The Young's modulus and mean nearest-neighbour distance of crystals of space group R3

This table gives the Young's modulus and mean nearest-neighbour distance for 13 crystals of space group R3. The values come from calculations with PET-OMat-S+D3(BJ), done in UPET. The mean atomic mass in the table was not calculated. It is taken from the formula.

| crystal | Young's modulus (GPa) | mean nearest-neighbour distance (Å) | mean atomic mass (u) |
|---|---|---|---|
| VAl3O6 | 305.3 | 1.8804 | 22.8 |
| Li2TaSbO6 | 261.8 | 1.9661 | 41.3 |
| BiSb3I12 | 17.9 | 3.0256 | 131.1 |
| Sc2AlN3 | 163.4 | 2.0071 | 26.5 |
| AlGa2InS6 | 80.1 | 2.3993 | 47.4 |
| In8As7P | 65.9 | 2.6183 | 92.1 |
| Sn3Se5S | 48.9 | 2.6725 | 87.0 |
| Sr2CaGa3Sn3H3 | 76.8 | 2.1690 | 65.3 |
| Hf3SeS5 | 62.9 | 2.5485 | 86.1 |
| SnPbI6 | 15.4 | 2.9468 | 135.9 |
| AlGa4InSb6 | 64.6 | 2.6702 | 95.9 |
| Li7VO6 | 152.3 | 1.8801 | 14.0 |
| Sn3Se4S2 | 46.5 | 2.6561 | 81.8 |

- In most cases, a higher Young's modulus goes with a smaller mean nearest-neighbour distance.
- Compare Li2TaSbO6 with Li7VO6. The Young's modulus is higher for Li2TaSbO6 (261.8 GPa) than for Li7VO6 (152.3 GPa). Still, the mean nearest-neighbour distance of Li2TaSbO6 is larger, at 1.9661 Å against 1.8801 Å.
- The mean Young's modulus is 239.8 GPa for the 3 crystals that contain oxygen. It is 64.2 GPa for the remaining crystals.
- The Young's modulus of VAl3O6 is 305.3 GPa, the highest in the table. The Young's modulus of SnPbI6 is 15.4 GPa, the lowest.